Consider 9 crystals of space group Imm2 that contain phosphorus. For each of them, volume per atom and Young's modulus were calculated with MACE-MPA-0, using MACE 0.3.16, and the results are collected in the table.

```
crystal   volume per atom (Å³)  Young's modulus (GPa)
B3P2N                     10.1                 252.78
TaNbP2                    15.5                 306.51
Ga5SbP4                   22.4                 100.15
Al3BiAsP                  25.0                  69.95
Ga3As2P                   22.6                 100.87
Ga5P3N2                   16.8                 108.10
In3As2P                   28.5                  62.66
Al3As2P                   22.4                 101.99
AlGa2P3                   20.9                 108.50
```

Next, set Young's modulus against volume per atom. On the whole, the crystals with a higher Young's modulus are those with a smaller volume per atom. Compare TaNbP2 with B3P2N. With 306.51 GPa against 252.78 GPa, TaNbP2 has the higher Young's modulus, and still its volume per atom is larger: 15.5 Å³ against 10.1 Å³.